Computed density and volume per atom of crystals that contain niobium

The table lists the density and volume per atom of 10 crystals that contain niobium, all calculated with r2SCAN in VASP.

| crystal | structure | density (g/cm³) | volume per atom (Å³) |
|---|---|---|---|
| Nb2H3 | P-3m1 | 7.18 | 8.7 |
| Nb3Au2H | I-4m2 | 12.05 | 15.5 |
| NbRh | Pmma | 10.32 | 15.8 |
| NbRu | Cmmm | 10.23 | 15.8 |
| NbCu | rock salt | 7.88 | 16.5 |
| Nb4GaSe8 | F-43m | 6.18 | 22.2 |
| NbSb2 | C2/m | 8.13 | 22.9 |
| NbTe4 | P4/mcc | 6.62 | 30.3 |
| NbSb | zinc blende | 5.79 | 30.8 |
| NbBr3 | ReO3 type | 4.00 | 34.5 |

The volume per atom and the density broadly run against each other: crystals whose volume per atom is larger mostly have a lower density. An exception is NbRh: its volume per atom is larger than that of Nb2H3 (15.8 Å³ against 8.7 Å³), yet its density is higher (10.32 g/cm³ against 7.18 g/cm³). Although NbRh has the larger volume per atom, it is the denser of the two because its atoms are heavier on average, at 97.91 u against 37.77 u for Nb2H3. No crystal in the table exceeds Nb3Au2H in density (12.05 g/cm³), and none falls below NbBr3 (4.00 g/cm³).